For 9 films that contain zinc, the mean nearest-neighbour distance and surface energy given here were obtained from calculations with Stillinger-Weber, performed in LAMMPS 22 Jul 2025.

<table>
<tr><th>crystal</th><th>crystal structure</th><th>film</th><th>mean nearest-neighbour distance (Å)</th><th>surface energy (J/m²)</th></tr>
<tr><td>Zn5Se2S3(11-20)</td><td>R3m</td><td>7.7 Å</td><td>2.369</td><td>1.067</td></tr>
<tr><td>ZnCd2S3(11-20)</td><td>P3m1</td><td>8.1 Å</td><td>2.428</td><td>0.972</td></tr>
<tr><td>Zn2Cd2SeS3(11-20)</td><td>R3m</td><td>10.0 Å</td><td>2.427</td><td>0.949</td></tr>
<tr><td>Zn4CdSe5(11-20)</td><td>R3m</td><td>8.1 Å</td><td>2.467</td><td>0.891</td></tr>
<tr><td>Zn2TeS(11-20)</td><td>R3m</td><td>8.2 Å</td><td>2.430</td><td>0.796</td></tr>
<tr><td>Zn4HgTeSe4(100)</td><td>Imm2</td><td>8.4 Å</td><td>2.495</td><td>0.786</td></tr>
<tr><td>ZnCd2TeSe2(11-20)</td><td>P3m1</td><td>8.8 Å</td><td>2.570</td><td>0.759</td></tr>
<tr><td>Zn5Te4Se(010)</td><td>Cm</td><td>8.5 Å</td><td>2.568</td><td>0.746</td></tr>
<tr><td>Zn6Te5Se(100)</td><td>C2</td><td>6.4 Å</td><td>2.570</td><td>0.733</td></tr>
</table>

Crystals with a larger mean nearest-neighbour distance generally have a lower surface energy, although the relation is not strict. ZnCd2S3(11-20) and Zn2Cd2SeS3(11-20) do not follow the tendency. The mean nearest-neighbour distance is 2.428 Å for ZnCd2S3(11-20) and 2.427 Å for Zn2Cd2SeS3(11-20), so larger for ZnCd2S3(11-20), while the surface energy of ZnCd2S3(11-20) (0.972 J/m²) is higher than that of Zn2Cd2SeS3(11-20) (0.949 J/m²). The 5 crystals that contain tellurium have a mean surface energy of 0.764 J/m², while the remaining crystals have a mean of 0.970 J/m². The values of the surface energy span the interval between 0.733 J/m², found for Zn6Te5Se(100), and 1.067 J/m², found for Zn5Se2S3(11-20).